**Calculated volume per atom, density and elastic constant C33 of crystals that contain germanium**

This table contains calculated volume per atom, density and elastic constant C33 for 11 crystals that contain germanium. Method: MACE-MPA-0. Program: MACE 0.3.16.

| crystal | volume per atom (Å³) | density (g/cm³) | C33 (GPa) |
|---|---|---|---|
| W2Si3Ge (P4mm) | 13.897 | 10.45 | 534.86 |
| GeCO4 (P4/nbm) | 8.155 | 5.04 | 415.93 |
| LaNbGe2O8 (I-4m2) | 13.103 | 5.33 | 393.45 |
| GeSnC3 (R3m) | 12.667 | 5.96 | 334.04 |
| BaSi3GeO9 (P-6c2) | 13.358 | 3.89 | 233.35 |
| Ni6Si2Ge (P-62m) | 11.308 | 7.85 | 209.40 |
| Zn2GeO3 (P3m1) | 13.940 | 4.99 | 117.64 |
| GeSnS2 (R-3m) | 22.569 | 4.70 | 91.36 |
| Ge5Sn4Pb (R3m) | 29.858 | 5.81 | 78.07 |
| LiMgGa2Ge2 (P3m1) | 18.812 | 4.65 | 60.97 |
| Ba6GeTeN2 (P-6m2) | 32.965 | 5.30 | 43.06 |

Crystals with a higher elastic constant C33 tend to have a smaller volume per atom. The tendency does not hold in every case. Compare W2Si3Ge and Ni6Si2Ge: the former has the higher elastic constant C33 (534.86 GPa against 209.40 GPa), but its volume per atom is larger (13.897 Å³ against 11.308 Å³). The highest elastic constant C33 in the table belongs to W2Si3Ge (534.86 GPa), the lowest elastic constant C33 to Ba6GeTeN2 (43.06 GPa). Whether each of these crystals can be synthesized is not established by these calculations, and some are known only as hypothetical structures.